Here we have 13 point defects in crystals that contain tungsten, and for each one the table lists the outward shift of the neighbours and maximum shift of a host atom, which we calculated with EAM in LAMMPS.

\begin{tabular}{lrrrr}
\hline
crystal & crystal structure & defect & mean outward shift of neighbours (Å) & max. shift of a host atom (Å) \\
\hline
Ta3WMo2 & Amm2 & Ta-on-Mo antisite (8-fold site), cell of 24 atoms & -0.01 & 0.033 \\
Ta4WMo5 & P4/mmm & Ta vacancy (site 2 of 2), cell of 39 atoms & -0.04 & 0.054 \\
W3Mo & Cmmm & Mo vacancy, cell of 35 atoms & -0.05 & 0.060 \\
Ta3W4 & R3 & W-on-Ta antisite, cell of 35 atoms & -0.01 & 0.033 \\
TiW & P2\_1/m & W vacancy, cell of 31 atoms & -0.02 & 0.232 \\
CuW & P4/mmm & Cu-on-W antisite, −3\% biaxial strain in the (001) plane, cell of 32 atoms & -0.04 & 0.128 \\
Pt6WMo2 & C2/m & W-on-Mo antisite, cell of 27 atoms & 0.01 & 0.011 \\
WMo & C2/m & W-on-Mo antisite (next to 4 Mo and 4 W), cell of 24 atoms & 0.00 & 0.006 \\
TaW5Mo2 & Pm & W vacancy (next to 2 Mo, 2 Ta and 4 W), cell of 31 atoms & -0.06 & 0.083 \\
ZrW2 & I4\_1/amd & W-on-Zr antisite, −2.4\% biaxial strain in the (001) plane, cell of 24 atoms & -0.03 & 0.030 \\
TaWMo2 & Heusler & Ta vacancy, cell of 31 atoms & -0.05 & 0.054 \\
W4Mo3 & I4/mmm & W vacancy (next to 8 Mo), cell of 34 atoms & -0.06 & 0.085 \\
Ta8W & I4/mmm & W-on-Ta antisite (14-fold site), cell of 27 atoms & -0.01 & 0.043 \\
\hline
\end{tabular}

The maximum shift of a host atom spans from 0.006 Å for the W-on-Mo antisite in WMo up to 0.232 Å for the W vacancy in TiW. If you sort by maximum shift of a host atom, the outward shift of the neighbours mostly goes down, so a larger maximum shift of a host atom tends to come with a smaller outward shift of the neighbours. Against the trend, the W vacancy in TiW has a larger maximum shift of a host atom than the Ta vacancy in TaWMo2, 0.232 Å against 0.054 Å, and an outward shift of the neighbours that is larger, -0.02 Å against -0.05 Å. Going by the trend, the W-on-Ta antisite in Ta8W has the larger maximum shift of a host atom, 0.043 Å against 0.030 Å for the W-on-Zr antisite in ZrW2, so one would expect the usual ordering in outward shift of the neighbours. It does not hold here either, since -0.01 Å for the W-on-Ta antisite in Ta8W is larger than -0.03 Å for the W-on-Zr antisite in ZrW2.